## Films with (110) faces that contain silicon compared by mean nearest-neighbour distance, maximum atomic spin moment and density of states near the Fermi level

Calculated values of mean nearest-neighbour distance, maximum atomic spin moment and density of states near the Fermi level for 14 films with (110) faces that contain silicon follow. All runs used PBEsol in VASP.

| crystal | crystal structure | film | mean nearest-neighbour distance (Å) | max. spin moment of an atom (μB) | DOS within 0.2 eV of the Fermi level (states/eV per atom) |
|---|---|---|---|---|---|
| HfCoIrSi2(110) | Cmme | 4.8 Å | 2.3411 | 0.00 | 0.947 |
| CoMoSi(110) | half-Heusler | 5.8 Å | 2.3063 | 0.00 | 0.609 |
| HfCoSi(110) | half-Heusler | 4.0 Å | 2.2783 | 0.00 | 0.866 |
| CoNiSi2(110) | Pmm2 | 8.6 Å | 2.2873 | 0.00 | 0.548 |
| Ti4Co5Si6(110) | – | 9 Å, Ti at the surface | 2.2878 | 0.06 | 0.637 |
| CoNiSiGe(110) | Pmm2 | 6.7 Å | 2.3223 | 0.17 | 0.688 |
| CoWSi(110) | – | 8 Å, W at the surface | 2.3081 | 0.28 | 0.939 |
| CoSi(110) | CsCl type | 11.7 Å | 2.3297 | 0.56 | 0.640 |
| NiMoSi(110) | half-Heusler | 9.8 Å | 2.3557 | 0.67 | 1.184 |
| V2Ni3Pt3Si3Ge(110) | – | 7 Å, V at the surface | 2.3580 | 0.96 | 0.834 |
| VNi2RuSi4(110) | – | 8 Å, V at the surface | 2.4036 | 1.31 | 0.493 |
| CdCoIrSi(110) | P4mm | 4.0 Å | 2.4005 | 1.33 | 1.166 |
| CrCo2Si(110) | Heusler | 7.9 Å | 2.3271 | 2.56 | 1.012 |
| MnCo2Si(110) | Heusler | 7.9 Å | 2.3498 | 3.36 | 0.702 |

As a rule, a larger mean nearest-neighbour distance goes with a larger maximum atomic spin moment in this table. Compare HfCoIrSi2(110) and CoWSi(110): the mean nearest-neighbour distance is 2.3411 Å against 2.3081 Å, the maximum atomic spin moment 0.00 μB against 0.28 μB, so HfCoIrSi2(110) combines a larger mean nearest-neighbour distance with a maximum atomic spin moment that is smaller. For CoNiSiGe(110) and CrCo2Si(110), the mean nearest-neighbour distance is close (2.3223 Å, 2.3271 Å), while the maximum atomic spin moment is not (0.17 μB, 2.56 μB).